# Computed effective electron mass, effective hole mass and minimum direct gap for crystals of three elements

The table lists the effective electron mass, effective hole mass and minimum direct gap of 10 crystals of three elements, all calculated with TASK in VASP 6.6.1. Before these calculations, all structures were relaxed with PBEsol.

<table>
<tr><th>crystal</th><th>structure</th><th>electron mass (mₑ)</th><th>hole mass (mₑ)</th><th>minimum direct gap (eV)</th></tr>
<tr><td>CsNbS3</td><td>Amm2</td><td>0.98</td><td>0.85</td><td>2.16</td></tr>
<tr><td>Tl3BiSe3</td><td>R3m</td><td>0.62</td><td>0.43</td><td>1.55</td></tr>
<tr><td>NaGaS2</td><td>I-42d</td><td>0.57</td><td>0.83</td><td>4.62</td></tr>
<tr><td>KTlO</td><td>C2/m</td><td>0.51</td><td>1.82</td><td>3.19</td></tr>
<tr><td>RbNbS3</td><td>Amm2</td><td>0.37</td><td>0.61</td><td>1.56</td></tr>
<tr><td>B3AsP2</td><td>Pmm2</td><td>0.29</td><td>0.22</td><td>1.49</td></tr>
<tr><td>GaCuS2</td><td>I-42d</td><td>0.24</td><td>0.57</td><td>1.93</td></tr>
<tr><td>AgGaS2</td><td>I-42d</td><td>0.23</td><td>0.65</td><td>2.30</td></tr>
<tr><td>LiAgS</td><td>half-Heusler</td><td>0.21</td><td>0.39</td><td>1.77</td></tr>
<tr><td>GaAuS2</td><td>I-42d</td><td>0.14</td><td>0.37</td><td>0.91</td></tr>
</table>

The minimum direct gap ranges from 0.91 eV for GaAuS2 to 4.62 eV for NaGaS2. Taken over the whole table, a larger minimum direct gap is mostly found together with a larger effective hole mass. Compare CsNbS3 and NaGaS2. Although the effective hole mass of CsNbS3 is larger (0.85 mₑ against 0.83 mₑ), its minimum direct gap (2.16 eV) is smaller than the 4.62 eV of NaGaS2.